**Values of change in volume per atom and substitution energy calculated for point defects in crystals that contain carbon**

Below are the change in volume per atom and substitution energy of 8 point defects in crystals that contain carbon, obtained from SevenNet-0 calculations in SevenNet.

```
crystal  crystal structure                      defect  change in volume (%)  substitution energy (eV)
Hf2CN                 R-3m   O-doped, cell of 28 atoms                −0.342                    −2.763
TaNbC2               P-6m2   O-doped, cell of 32 atoms                 0.141                    −2.698
TiC              rock salt   N-doped, cell of 54 atoms                −0.264                    −2.025
Nb2C             CdI2 type   O-doped, cell of 27 atoms                −0.298                    −1.304
Si5GeC4                 Cm  Ga-doped, cell of 30 atoms                 0.843                     0.675
B13C2                 R-3m   N-doped, cell of 60 atoms                −0.061                     1.665
TaNbC                 P2/m  Sn-doped, cell of 24 atoms                 1.542                     2.832
TiNbCN                 R3m  Mn-doped, cell of 28 atoms                −0.467                     3.069
```

Sn-doped TaNbC has the largest change in volume per atom in the table, at 1.542 %, and Mn-doped TiNbCN the smallest, at −0.467 %. Across the table, the substitution energy varies without evident dependence on the change in volume per atom.

Energies are for neutral defects, with the pure elements as the source and sink of exchanged atoms.